# A table of ionisation energy, electron affinity and band gap for films that contain cadmium

This table gathers calculated values of ionisation energy, electron affinity and band gap for 10 films that contain cadmium. The calculations used r2SCAN+D3(BJ) and were run in VASP. All structures had been relaxed with PBE before these calculations.

```
crystal,crystal structure,film,ionisation energy (eV),electron affinity (eV),band gap (eV)
CdSO4(100),Pmn2_1,13.2 Å,8.015,4.622,3.39
CdSnO3(001),Pnma,8.3 Å,6.882,5.798,1.08
CdS(11-20),NiAs type,11.5 Å,6.435,4.607,1.83
ZnCd2S3(100),I-4m2,8.1 Å,6.226,4.046,2.18
MgCd4Se5(11-20),R3m,6.5 Å,5.988,3.953,2.04
CdHgSeS(11-20),–,"9 Å, S at the surface",5.960,4.540,1.42
HgCdSe2(11-20),–,"9 Å, Se at the surface",5.927,4.578,1.35
CdHg4Se5(100),I-4m2,4.4 Å,5.696,4.243,1.45
CdHgTeSe(11-20),–,"9 Å, Te at the surface",5.627,4.163,1.46
BaCdSbF(100),P4/nmm,4.6 Å,3.847,2.868,0.98
```

Crystals with a higher ionisation energy tend to have a larger electron affinity as well. ZnCd2S3(100) and HgCdSe2(11-20) go against this trend: ZnCd2S3(100) has the higher ionisation energy of the two (6.226 eV against 5.927 eV), yet its electron affinity is smaller (4.046 eV against 4.578 eV). On average, the ionisation energy is 6.659 eV for the 4 crystals that contain sulfur and 5.661 eV for the others.